## Calculated mean nearest-neighbour distance and density for crystals that contain carbon

We ran r2SCAN calculations in VASP 6.6.1 for 10 crystals that contain carbon, and the table gives their mean nearest-neighbour distance and density. Unlike the other columns, the mean atomic mass comes from the formula and was not calculated.

| crystal | structure | mean nearest-neighbour distance (Å) | density (g/cm³) | mean atomic mass (u) |
|---|---|---|---|---|
| Ta3CN2 | C2/m | 2.177 | 14.8 | 97.15 |
| Hf6GeSnC6 | R3m | 2.183 | 9.3 | 95.31 |
| Ta2W3MoC6 | Cm | 2.204 | 13.9 | 90.12 |
| ZrTa5CN5 | P3m1 | 2.200 | 13.6 | 89.83 |
| Ta4NbV3C4 | Pm | 2.099 | 11.0 | 84.80 |
| V3W2C5 | I-4m2 | 1.973 | 8.0 | 58.06 |
| Ag2CO3 | P6_3/mmc | 1.698 | 5.6 | 45.96 |
| SiSnC2 | P3m1 | 1.937 | 5.0 | 42.70 |
| Nb2Si3C5 | R3m | 1.950 | 4.6 | 33.01 |
| Ti2Si3C5 | P3m1 | 1.917 | 3.5 | 24.00 |

For the mean nearest-neighbour distance, the two ends of the table are Ag2CO3 at 1.698 Å and Ta2W3MoC6 at 2.204 Å. Crystals with a larger mean nearest-neighbour distance mostly have a higher density as well. An exception appears with ZrTa5CN5 (mean nearest-neighbour distance 2.200 Å, density 13.6 g/cm³) and Ta3CN2 (mean nearest-neighbour distance 2.177 Å, density 14.8 g/cm³): the crystal with the larger mean nearest-neighbour distance, ZrTa5CN5, has the lower density.